## Computed mean nearest-neighbour distance and work function of films that contain lithium

Calculations with PBEsol, performed in Quantum ESPRESSO, yield the mean nearest-neighbour distance and work function of the 10 films that contain lithium listed below.

```
crystal          crystal structure                     film  mean nearest-neighbour distance (Å)  work function (eV)
LiIn(110)                        –  10 Å, Li at the surface                                 2.79                 3.3
Li3In2(10-11)                 R-3m                   11.7 Å                                 2.85                 3.4
Li2GaPd(110)                 F-43m                   10.6 Å                                 2.53                 3.8
LiFe6Ge4(0001)                R-3m                   19.2 Å                                 2.43                 4.9
LiC6(10-10)                 P6/mmm                   11.2 Å                                 1.51                 5.6
Li2Pt(11-20)                P6/mmm                    8.3 Å                                 2.45                 3.4
KLi2(001)                        –   8 Å, Li at the surface                                 3.25                 2.8
LiNiSeS(11-20)                P3m1                    3.5 Å                                 2.27                 5.4
Li2Au3Pd3(111)                   –   9 Å, Pd at the surface                                 2.71                 4.7
Ca2LiMgSi2(010)                  –   9 Å, Li at the surface                                 2.78                 3.4
```

A larger mean nearest-neighbour distance goes, as a rule, with a smaller work function. A counterexample is provided by Li2Au3Pd3(111) and Li2Pt(11-20). The mean nearest-neighbour distance is 2.71 Å for Li2Au3Pd3(111) and 2.45 Å for Li2Pt(11-20), so that of Li2Au3Pd3(111) is larger. The work function is 4.7 eV for Li2Au3Pd3(111) and 3.4 eV for Li2Pt(11-20), so that of Li2Au3Pd3(111) is larger.